# Distance to the site's neighbours and change in volume per atom of cadmium-doped crystals

The distance to the site's neighbours and change in volume per atom given below for 17 cadmium-doped crystals were obtained from r2SCAN calculations performed with the unnamed plane-wave code.

| crystal | crystal structure | defect | mean distance to neighbours (Å) | change in volume (%) |
|---|---|---|---|---|
| Bi | R-3m | Cd-doped, cell of 32 atoms | 3.3784 | −0.6 |
| AlGa3As2P2 | Cm | Cd-doped, cell of 32 atoms | 2.5386 | 1.2 |
| Cu2ZnSnS4 | I-42m | Cd-doped, cell of 40 atoms | 2.5199 | 2.6 |
| TiZnO3 | R-3 | Cd-doped, cell of 40 atoms | 2.2537 | 1.9 |
| InAs | wurtzite | Cd-doped, cell of 36 atoms | 2.6364 | −0.2 |
| AlGa4InP6 | R3 | Cd-doped, cell of 24 atoms | 2.5187 | 1.7 |
| La | fcc | Cd-doped, cell of 27 atoms | 3.6355 | −1.8 |
| Al3Ga2Sb5 | C2 | Cd-doped, cell of 30 atoms | 2.7770 | 1.0 |
| Ge | P6_3/mmc | Cd-doped, cell of 72 atoms | 2.5502 | 0.6 |
| LiMg7 | P-6m2 | Cd-doped, +0.5% biaxial strain in the (0001) plane, cell of 24 atoms | 3.1434 | −0.4 |
| VAg3Te4 | P-43m | Cd-doped, cell of 32 atoms | 2.7877 | 1.6 |
| In6SbAsP4 | C222 | Cd-doped, cell of 24 atoms | 2.6412 | −0.3 |
| ZnTe | P6_422 | Cd-doped, cell of 24 atoms | 2.8318 | 1.7 |
| Ga2In2Sb3As | Cm | Cd-doped, cell of 32 atoms | 2.7619 | 0.5 |
| Zr2Au | I4/mmm | Cd-doped, cell of 27 atoms | 3.0747 | 0.6 |
| AuSn | NiAs type | Cd-doped, cell of 32 atoms | 2.9310 | 0.9 |
| BP | zinc blende | Cd-doped, cell of 54 atoms | 2.3020 | 3.3 |

As a rule, though not in every case, the distance to the site's neighbours is smaller for crystals whose change in volume per atom is larger. Cd-doped ZnTe and Cd-doped Ge provide a counterexample. The change in volume per atom of Cd-doped ZnTe is larger (1.7 % against 0.6 %), but the distance to the site's neighbours of Cd-doped ZnTe is larger (2.8318 Å against 2.5502 Å). A comparison of Cd-doped AuSn with Cd-doped In6SbAsP4 gives a further counter-example. Despite its larger change in volume per atom (0.9 %, against −0.3 % for Cd-doped In6SbAsP4), Cd-doped AuSn shows a distance to the site's neighbours of 2.9310 Å, which is larger than the value of 2.6412 Å obtained for Cd-doped In6SbAsP4. A mean distance to the site's neighbours of 2.5001 Å is found for the 4 crystals that contain phosphorus, and a mean of 2.8678 Å for all others.